## Properties of point defects in crystals that contain germanium: defect formation energy and density of states near the Fermi level

For each of 14 point defects in crystals that contain germanium, the table records the defect formation energy and density of states near the Fermi level as calculated with PBE in SIESTA.

```
crystal     crystal structure                                                               defect  defect formation energy (eV)  DOS within 0.4 eV of the Fermi level (states/eV per atom)
SiGe4C5                    Cm                     Si-on-C antisite (site 1 of 5), cell of 30 atoms                           0.6                                                      0.036
SiGe7                      Cm                           Ge vacancy (site 6 of 7), cell of 31 atoms                           2.1                                                      0.147
Ge2TeSe2S                   –                            Te-on-S antisite, sheet, cell of 36 atoms                           0.6                                                      0.394
GeSn2C                  P-4m2                                          C vacancy, cell of 31 atoms                          −1.9                                                      0.287
Ca3Al2Ge2                Immm                          Ca vacancy (12-fold site), cell of 34 atoms                           2.8                                                      0.292
GePb3C2                  P3m1                           Pb vacancy (next to 1 C), cell of 23 atoms                          −0.7                                                      0.311
Ta10Si3Ge3               Fmm2           Ta vacancy (next to 2 Ge, 3 Si and 6 Ta), cell of 31 atoms                           2.7                                                      0.367
Hf2Ge                  I4/mcm  Ge vacancy, −2% biaxial strain in the (001) plane, cell of 23 atoms                           2.9                                                      0.552
Si2GeC                   P3m1                    Ge-on-Si antisite (3-fold site), cell of 36 atoms                           0.3                                                      0.168
Si4Ge2SnC3                 Cm                                    Ge interstitial, cell of 31 atoms                           2.0                                                      0.186
Si2Ge5Sn                 P3m1                                         Sn vacancy, cell of 31 atoms                           1.3                                                      0.236
Ge7Pb                    P3m1                                    Ge interstitial, cell of 33 atoms                           0.9                                                      0.180
SiGeSn2                  P3m1                 Sn vacancy (next to 1 Ge and 3 Sn), cell of 35 atoms                          −0.2                                                      0.244
Ti2SiGe                  Pmmm                                  Ti-on-Si antisite, cell of 32 atoms                           0.7                                                      0.761
```

The density of states near the Fermi level ranges from 0.036 states/eV per atom for the Si-on-C antisite in SiGe4C5 to 0.761 states/eV per atom for the Ti-on-Si antisite in Ti2SiGe. Across the table, the density of states near the Fermi level does not follow the defect formation energy in any evident way. Defect energies are given for neutral defects, with atoms exchanged with the pure elements.